## Computed density and mean nearest-neighbour distance for crystals that contain silicon

Calculations with PET-OMAD-S, carried out in UPET 0.3.1, provide the density and mean nearest-neighbour distance of the 10 crystals that contain silicon listed in the table below. It should be kept in mind that the mean atomic mass follows from the formula and is therefore not an outcome of the calculations.

```
crystal           density (g/cm³)  mean atomic mass (u)  mean nearest-neighbour distance (Å)
Si5C (Imm2)                  2.61                    25                                 2.06
ZrTi3Si4 (Pmm2)              4.76                    43                                 2.61
HfSi2GeO8 (P3)               3.21                    36                                 1.66
TiSi3O8 (C2/m)               4.26                    22                                 1.79
WSi2GeO8 (Pm)                6.76                    37                                 1.83
Si14GePb (P-42m)             3.31                    42                                 2.38
Ti3WSi8 (Amm2)               5.52                    46                                 2.48
SiGe3Sn2N8 (Pm)              5.29                    43                                 1.84
SiC4 (R-3m)                  3.36                    15                                 1.61
SiS2 (Pa-3)                  3.32                    31                                 2.33
```

The mean nearest-neighbour distance ranges from 1.61 Å for SiC4 to 2.61 Å for ZrTi3Si4. Crystals with a higher mean atomic mass tend to have a larger mean nearest-neighbour distance as well, although the relation is not strict. The tendency does not hold for HfSi2GeO8 and Si5C. The mean atomic mass is 36 u for HfSi2GeO8 and 25 u for Si5C, but the mean nearest-neighbour distance of HfSi2GeO8, 1.66 Å, is smaller than the 2.06 Å of Si5C. Another case of this kind concerns WSi2GeO8 and SiS2. Of the two, WSi2GeO8 has the higher mean atomic mass, 37 u as opposed to 31 u, whereas its mean nearest-neighbour distance is smaller: 1.83 Å against 2.33 Å for SiS2.